Using the unnamed code with r2SCAN, I calculated the minimum direct gap, effective electron mass, density and volume per atom of 11 crystals that contain arsenic, as listed below. The calculations did not establish that every crystal here can be made. Several are known only on paper.

| crystal | structure | minimum direct gap (eV) | electron mass (mₑ) | density (g/cm³) | volume per atom (Å³) |
|---|---|---|---|---|---|
| MgSiAsP | I2_12_12_1 | 1.559 | 0.345 | 2.98 | 22.1 |
| AsNO | I2_12_12_1 | 3.612 | 0.487 | 3.93 | 14.8 |
| Ca4BiAsO | I4mm | 1.626 | 0.272 | 4.39 | 24.8 |
| NbAsO4 | Pnna | 3.200 | 1.079 | 4.77 | 13.4 |
| SrCd2AsP | P4mm | 1.113 | 0.249 | 4.96 | 28.0 |
| GaIn4As2P3 | I-4m2 | 0.690 | 0.052 | 4.99 | 25.7 |
| AlGa5As6 | R3 | 1.091 | 0.084 | 5.01 | 22.8 |
| B5SbAs3P | R3m | 1.720 | 0.309 | 5.07 | 14.1 |
| In5As3P2 | Imm2 | 0.395 | 0.031 | 5.22 | 27.4 |
| FeAsS | P2_1/c | 0.997 | 2.450 | 6.34 | 14.2 |
| FeAsI | Pmn2_1 | 0.910 | 1.724 | 7.26 | 19.6 |

FeAsS had the largest effective electron mass in the table (2.450 mₑ), and In5As3P2 had the smallest effective electron mass (0.031 mₑ). There was a general tendency for a larger effective electron mass to go with a smaller volume per atom.

FeAsI and B5SbAs3P did not fit this. The effective electron mass of FeAsI was larger (1.724 mₑ against 0.309 mₑ), but its volume per atom was larger, 19.6 Å³ against 14.1 Å³. Taking only the 5 crystals that contain phosphorus, I got a mean effective electron mass of 0.197 mₑ. The others gave a mean of 1.016 mₑ.